**Electron affinity and ionisation energy for a set of films with (11-20) faces**

For 8 films with (11-20) faces, electron affinity and ionisation energy were computed at the WC level using GPAW and are summarized in the table. The calculations used structures relaxed at the PBEsol level.

| crystal | crystal structure | film | electron affinity (eV) | ionisation energy (eV) |
|---|---|---|---|---|
| KBrO3(11-20) | R3m | 14.8 Å | 2.6 | 6.46 |
| SrAl2Si2(11-20) | P-3m1 | 10.4 Å | 3.5 | 3.57 |
| HgCdTe2(11-20) | R3m | 6.9 Å | 3.9 | 5.02 |
| BiSb(11-20) | R3m | 8.9 Å | 4.2 | 4.36 |
| GaInSb2(11-20) | P3m1 | 6.7 Å | 4.3 | 4.81 |
| BaPbH6(11-20) | R-3m | 10.9 Å | 4.5 | 4.61 |
| Al2GaP3(11-20) | P3m1 | 9.7 Å | 4.7 | 5.60 |
| Ga2CO(11-20) | P3m1 | 6.6 Å | 5.2 | 5.20 |

KBrO3(11-20) has the highest ionisation energy in the table (6.46 eV), and SrAl2Si2(11-20) has the lowest ionisation energy (3.57 eV). Ionisation energy and electron affinity show no systematic correlation here.